# Calculated effective electron mass, density, formation energy and band gap of crystals of space group P6_3mc

This section records the effective electron mass, density, formation energy and band gap calculated for 13 crystals of space group P6_3mc. All values came from r2SCAN calculations carried out in the unnamed code.

| crystal | electron mass (mₑ) | density (g/cm³) | formation energy (eV/atom) | band gap (eV) |
|---|---|---|---|---|
| YGaCO | 0.6 | 5.670 | −1.5492 | 1.946 |
| AlGaInAs3 | 0.1 | 4.898 | −0.4543 | 0.588 |
| YInCO | 0.3 | 6.136 | −1.3499 | 1.445 |
| YScCO | 0.8 | 4.364 | −2.0591 | 1.609 |
| SiGeO4 | 0.5 | 2.438 | −2.3047 | 5.127 |
| TiSiO4 | 3.0 | 1.893 | −3.0932 | 4.575 |
| SrNiO3 | 1.6 | 5.390 | −1.9388 | 1.730 |
| TiSiC2 | 0.4 | 3.554 | −0.2565 | 1.203 |
| Zn3CdTe4 | 0.1 | 5.637 | −0.5531 | 1.589 |
| NaSnP | 0.3 | 3.737 | −0.3951 | 0.876 |
| Zn3PbTe4 | 0.2 | 5.809 | −0.4287 | 0.676 |
| CdS | 0.2 | 4.724 | −0.8251 | 1.563 |
| CaGaAsO | 0.3 | 4.418 | −1.8037 | 2.095 |

The formation energy and the band gap generally moved in opposite directions: a higher formation energy mostly went with a smaller band gap. Compared with AlGaInAs3, TiSiC2 had a higher formation energy, −0.2565 eV/atom against −0.4543 eV/atom, and yet a larger band gap, 1.203 eV against 0.588 eV, contrary to the tendency.

A further exception was YGaCO: its formation energy of −1.5492 eV/atom was higher than that of YScCO (−2.0591 eV/atom), yet its band gap (1.946 eV) was larger than the 1.609 eV found for YScCO. Of the crystals in the table, SiGeO4 had the largest band gap, at 5.127 eV, and AlGaInAs3 the smallest, at 0.588 eV.

Whether every one of these crystals could be synthesised was not addressed by the calculations. Some were known only as hypothetical structures.